**Shear modulus, elastic constant C12, elastic constant C44 and volume per atom of crystals that contain nitrogen**

This section reports calculated shear modulus, elastic constant C12, elastic constant C44 and volume per atom for 10 crystals that contain nitrogen. All values come from LDA calculations carried out in VASP 6.6.1.

```
crystal   structure  shear modulus (GPa)  C12 (GPa)  C44 (GPa)  volume per atom (Å³)
MoN       NiAs type               139.02      278.5      102.3                  9.66
CrWMo2N4      P-3m1               241.49      239.5      244.2                  9.29
Ta2NbN3         R32               254.07      230.8      258.4                 10.50
AlN       rock salt               239.58      173.3      320.7                  8.11
Ga3InN4       Pm-3m               134.72      166.1      181.6                 10.10
BeGeN2        I-42d               147.82      151.9      200.0                  9.13
YGa3N4        Pm-3m               108.38      148.4      144.3                 10.80
BN         wurtzite               402.55      147.1      343.6                  5.78
GaInN2         P3m1                75.30      115.0       62.7                 13.06
NaNO3          R-3c                17.38       32.6       20.2                 11.22
```

Crystals with a higher elastic constant C44 tend, on the whole, to have a smaller volume per atom. An exception is Ta2NbN3 compared with MoN: although the elastic constant C44 of Ta2NbN3 is higher (258.4 GPa against 102.3 GPa), its volume per atom is larger (10.50 Å³ against 9.66 Å³). The largest volume per atom in the table belongs to GaInN2 (13.06 Å³). The smallest volume per atom belongs to BN (5.78 Å³). If the table is divided according to whether the crystals contain gallium, the 3 that do have a mean volume per atom of 11.32 Å³ and the rest 9.10 Å³.